## Computed band gap and effective electron mass for crystals of space group C2/m

For each of 6 crystals of space group C2/m, the table shows the band gap and effective electron mass. These are calculated values (vdW-DF-cx, SIESTA). Relaxation of the structures was done separately, with r2SCAN.

```
crystal	band gap (eV)	electron mass (mₑ)
Mg4NiO5	1.36	2.616
LiCu7O4	0.87	1.959
NaCu7O4	0.84	1.464
YAl3O6	4.62	0.396
TlCu7O4	0.67	0.209
InCu7O4	0.40	0.193
```

Mg4NiO5 has the largest effective electron mass in the table, at 2.616 mₑ. InCu7O4 has the smallest effective electron mass, at 0.193 mₑ. Crystals with a larger band gap tend to have a larger effective electron mass as well. YAl3O6 and LiCu7O4 are an exception. YAl3O6 has a larger band gap than LiCu7O4 (4.62 eV and 0.87 eV), but a smaller effective electron mass (0.396 mₑ and 1.959 mₑ).